### Crystals that contain hafnium: band gap and effective electron mass

Listed below are 6 crystals that contain hafnium together with their band gap and effective electron mass. These values were obtained from calculations with LDA performed in FLEUR MaX-R8.1. Before these calculations, the structures were relaxed with r2SCAN. Unlike the other columns, the mean atomic mass was derived from the formula of each crystal rather than calculated.

```
crystal  structure  band gap (eV)  electron mass (mₑ)  mean atomic mass (u)
HfGeO4        Cmmm          1.536                0.34                    53
HfGeO4       P-4m2          1.145                0.26                    53
Hf3TiO8      Pm-3m          1.490                1.41                    59
ZrHf3O8      P-42m          4.324                0.83                    63
HfO2      fluorite          3.606                0.79                    70
HfCdN2    I4_1/amd          0.569                0.20                    80
```

Of the crystals in the table, ZrHf3O8 had the largest band gap, at 4.324 eV, and HfCdN2 the smallest, at 0.569 eV. In most cases, a larger band gap was accompanied by a larger effective electron mass. An exception to this tendency was HfO2: its band gap was larger than that of Hf3TiO8 (3.606 eV against 1.490 eV), yet its effective electron mass was smaller (0.79 mₑ against 1.41 mₑ).